### Results for films that contain tin: ionisation energy, minimum direct gap and electron affinity

In this round I calculated ionisation energy, minimum direct gap and electron affinity for 14 films that contain tin using GPAW 26.7.0 with HSE06@PBE, and I list the values here. The starting point was a set of structures relaxed earlier with PBEsol.

```
crystal          crystal structure                    film  ionisation energy (eV)  minimum direct gap (eV)  electron affinity (eV)
Ge2SnC3(010)                  Imm2         5.0 Å, H-capped                   4.941                    3.491                   1.472
SnS2(110)                    I-42d                   6.1 Å                   7.135                    2.062                   5.141
SnSeS(110)                    Imma                   8.0 Å                   6.347                    1.487                   4.873
Cs2SnF6(11-20)               P-3m1                   9.4 Å                   9.900                    7.553                   2.354
SrSnS3(010)                   Pnma                   7.7 Å                   6.090                    1.925                   4.165
SnPbTe2(11-20)                R-3m                   9.0 Å                   4.743                    1.049                   3.718
BeSnP2(110)                      –  10 Å, P at the surface                   5.613                    1.372                   4.562
Ge4SnTe5(010)                   Cm                   4.2 Å                   4.468                    0.802                   3.757
Sn3N4(0001)                 P6_3/m                   6.9 Å                   6.002                    0.819                   5.201
Na4SnS4(001)               P-42_1c                  13.9 Å                   6.663                    3.110                   3.553
SnO2(110)                 I4_1/amd                   7.1 Å                   8.127                    3.219                   4.978
Na2CdSnS4(001)               I-42m                  16.4 Å                   6.886                    1.513                   5.373
Sn3TeSe3S2(110)                  –  8 Å, Te at the surface                   5.755                    0.970                   4.807
HfSnS4(110)                   Imma                  10.2 Å                   6.833                    1.981                   4.857
```

Cs2SnF6(11-20) comes out with the highest ionisation energy in the table, 9.900 eV, while the lowest ionisation energy, 4.468 eV, belongs to Ge4SnTe5(010). Broadly, a crystal with a larger minimum direct gap also has a higher ionisation energy in these results. The trend does not hold for Ge2SnC3(010) and Na2CdSnS4(001). Although the minimum direct gap of Ge2SnC3(010) is larger (3.491 eV compared with 1.513 eV), its ionisation energy of 4.941 eV is lower than the 6.886 eV of Na2CdSnS4(001). For the 3 entries that contain tellurium, I get a mean ionisation energy of 4.989 eV. The other crystals give a mean of 6.776 eV.